Computed work function, mean nearest-neighbour distance and surface energy for a set of films that contain copper

Below are 12 films that contain copper with their work function, mean nearest-neighbour distance and surface energy. Every value comes from a PBEsol calculation in the unnamed plane-wave code.

| crystal | crystal structure | film | work function (eV) | mean nearest-neighbour distance (Å) | surface energy (J/m²) |
|---|---|---|---|---|---|
| ZrTaCu(100) | I4mm | 4.3 Å | 3.95 | 2.67 | 2.30 |
| ThCu2Ge2(100) | I4/mmm | 6.2 Å | 4.26 | 2.54 | 1.66 |
| CuAuSn2(10-10) | P-3m1 | 3.7 Å | 4.39 | 2.61 | 0.71 |
| TaAlCu2(110) | P4/mmm | 6.1 Å | 4.45 | 2.53 | 2.05 |
| ZnGaCuIr(100) | I-4m2 | 7.6 Å | 4.56 | 2.52 | 1.69 |
| CoNiCu(100) | I4mm | 6.2 Å | 4.58 | 2.38 | 2.54 |
| Al5Cu4Ag(010) | Cm | 8.2 Å | 4.70 | 2.48 | 1.36 |
| Zn2NiCu(110) | Pmmm | 8.3 Å | 4.84 | 2.49 | 1.46 |
| NiCu(110) | P4/mmm | 12.2 Å | 5.02 | 2.44 | 2.30 |
| AlCu3Pt4(100) | I4/mmm | 5.9 Å | 5.18 | 2.57 | 2.14 |
| GaCuO2(10-10) | R-3m | 6.9 Å | 5.65 | 1.84 | 1.78 |
| CuSe(110) | zinc blende | 3.8 Å | 5.67 | 2.26 | 0.50 |

The mean nearest-neighbour distance ranges from 1.84 Å for GaCuO2(10-10) to 2.67 Å for ZrTaCu(100). The work function and the mean nearest-neighbour distance tend to move in opposite directions: a larger work function usually comes with a smaller mean nearest-neighbour distance.

AlCu3Pt4(100) and CoNiCu(100) go against the tendency. With 5.18 eV against 4.58 eV, the work function of AlCu3Pt4(100) is larger, while its mean nearest-neighbour distance, 2.57 Å, is larger than that of CoNiCu(100), 2.38 Å. Nearly the same work function does not mean the same mean nearest-neighbour distance, as GaCuO2(10-10) (5.65 eV, 1.84 Å) and CuSe(110) (5.67 eV, 2.26 Å) show.